**Crystals of two elements: Drude plasma energy, Fermi velocity and density**

Each of the 8 crystals of two elements in the table was calculated with PBEsol in the unnamed plane-wave code, and the table gives the resulting Drude plasma energy, Fermi velocity and density.

| crystal | structure | Drude plasma energy (eV) | mean Fermi velocity (×10⁵ m/s) | density (g/cm³) |
|---|---|---|---|---|
| InAu3 | Pmm2 | 7.54 | 11.52 | 16.161 |
| AuSn | P2_1/m | 8.21 | 9.70 | 12.199 |
| ScRu | CsCl type | 7.55 | 5.32 | 7.635 |
| LaN2 | I4/mmm | 5.75 | 4.67 | 6.593 |
| LaNi | Cmcm | 4.60 | 3.96 | 7.567 |
| NbPd2 | I4/mmm | 4.33 | 3.33 | 10.867 |
| CuPd2 | I4/mmm | 6.17 | 3.11 | 11.310 |
| VAl2 | P6/mmm | 3.72 | 2.41 | 4.032 |

Crystals with a higher Drude plasma energy tend to have a higher density as well, though not in every case. The tendency does not hold for ScRu and CuPd2. Although the Drude plasma energy of ScRu is higher (7.55 eV compared with 6.17 eV), its density of 7.635 g/cm³ is lower than the 11.310 g/cm³ of CuPd2. With Drude plasma energies of 7.54 eV and 7.55 eV, InAu3 and ScRu are almost alike in this respect, but the density is 16.161 g/cm³ for InAu3 and 7.635 g/cm³ for ScRu.